Point defects in crystals that contain silicon: outward shift of the neighbours, maximum shift of a host atom, defect formation energy and maximum gap near the Fermi level

The values of outward shift of the neighbours, maximum shift of a host atom, defect formation energy and maximum gap near the Fermi level in the table come from PBEsol calculations in the unnamed plane-wave code on 7 point defects in crystals that contain silicon.

```
crystal    crystal structure                                     defect  mean outward shift of neighbours (Å)  max. shift of a host atom (Å)  defect formation energy (eV)  max. gap near the Fermi level (eV)
YSiTe3                     –        Si vacancy, sheet, cell of 39 atoms                                  -0.5                            1.4                           2.8                                0.43
GaCuSiSe4                I-4               Si vacancy, cell of 34 atoms                                  -0.5                            0.8                           2.4                                1.02
TiSiC2                   R3m         C-on-Ti antisite, cell of 64 atoms                                  -0.4                            0.4                           3.9                                0.84
SiO2                    Ima2  O vacancy (site 2 of 3), cell of 35 atoms                                  -0.3                            0.4                           1.2                                5.72
SiGe3O8                   C2  O vacancy (site 3 of 4), cell of 23 atoms                                  -0.3                            0.5                           4.0                                3.89
Si3Ge3N8                 P-6               Si vacancy, cell of 41 atoms                                   0.1                            0.2                          11.9                                2.47
SiS2                   I-42d         S-on-Si antisite, cell of 24 atoms                                   0.1                            0.5                           5.1                                0.88
```

Of all entries, the Si vacancy in Si3Ge3N8 has the highest defect formation energy, at 11.9 eV, and the O vacancy in SiO2 has the lowest, at 1.2 eV. Crystals with a higher defect formation energy mostly have a larger outward shift of the neighbours as well. The Si vacancy in YSiTe3 and the O vacancy in SiO2 run against this tendency: the Si vacancy in YSiTe3 has the higher defect formation energy of the two (2.8 eV against 1.2 eV), yet its outward shift of the neighbours, -0.5 Å, is smaller than that of the O vacancy in SiO2, -0.3 Å. The defects are neutral, and their energies refer to atoms exchanged with the pure elements.